Calculated formation energy, maximum atomic spin moment and volume per atom for crystals that contain phosphorus

This table covers 11 crystals that contain phosphorus. Their formation energy, maximum atomic spin moment and volume per atom were calculated in VASP 6.6.1 at the PBE+U level. No calculation is needed for the mean atomic mass, which the formula fixes.

| crystal | structure | mean atomic mass (u) | formation energy (eV/atom) | max. spin moment of an atom (μB) | volume per atom (Å³) |
|---|---|---|---|---|---|
| Eu3GaP3 | Cmce | 88 | −1.006 | 6.73 | 26.13 |
| EuOs4P12 | Im-3 | 76 | −0.558 | 6.61 | 15.83 |
| SrEu2AlP3 | Cmce | 73 | −1.070 | 6.73 | 26.36 |
| Ca2GdIn2P4 | Pnnm | 66 | −0.812 | 6.94 | 24.10 |
| EuGdP6 | C2/m | 62 | −0.664 | 6.91 | 20.60 |
| EuCu2P4 | Fddd | 58 | −0.467 | 6.73 | 18.31 |
| CrCd2P2O9 | Cc | 34 | −2.193 | 2.18 | 15.02 |
| MnAgP2O7 | P2_1 | 31 | −2.250 | 3.95 | 12.82 |
| Ni3PF12 | Im-3m | 27 | −2.378 | 1.72 | 13.87 |
| KCoP2O7 | P-1 | 25 | −2.341 | 3.09 | 13.42 |
| Li3CoP2O8 | P2_1/m | 19 | −2.476 | 3.09 | 10.08 |

As the volume per atom rises, the maximum atomic spin moment mostly rises too, though not in every case. Compare CrCd2P2O9 and MnAgP2O7: CrCd2P2O9 has the larger volume per atom, 15.02 Å³ against 12.82 Å³, yet its maximum atomic spin moment of 2.18 μB is smaller than the 3.95 μB found for MnAgP2O7.

Whether every one of these crystals can actually be made is not settled by such calculations. Some of them exist only on paper.